# Computed ionisation energy, minimum direct gap and electron affinity of sheets that contain chlorine

We calculated the ionisation energy, minimum direct gap and electron affinity of 7 sheets that contain chlorine with LDA. The calculations were run in GPAW 26.7.0, and the results are collected in the table below. All structures were first relaxed with PBE+D3(BJ). Only then were the listed properties calculated, with a different method.

| crystal | form | ionisation energy (eV) | minimum direct gap (eV) | electron affinity (eV) |
|---|---|---|---|---|
| TiCdCl6 | 2 layers | 7.93 | 1.898 | 6.056 |
| LiGaCl4 | single layer | 7.96 | 3.166 | 4.862 |
| CdCl2 | parallel, Cl over a deeper Cl | 8.13 | 3.445 | 4.687 |
| AlGaCl6 | 2 layers | 8.01 | 3.704 | 4.398 |
| AlAgCl4 | 3 layers | 6.61 | 2.869 | 3.924 |
| YCl3 | single layer | 8.43 | 4.729 | 3.702 |
| MgCl2 | 3 layers | 8.27 | 5.485 | 2.819 |

Of the crystals listed, MgCl2 has the largest minimum direct gap, at 5.485 eV, and TiCdCl6 has the smallest minimum direct gap, at 1.898 eV. As a rule, crystals with a higher ionisation energy also have a larger minimum direct gap, though the tendency is not strict. Compare TiCdCl6 with AlAgCl4: the ionisation energy of TiCdCl6 is higher (7.93 eV against 6.61 eV), while its minimum direct gap is smaller (1.898 eV against 2.869 eV). This runs against the tendency.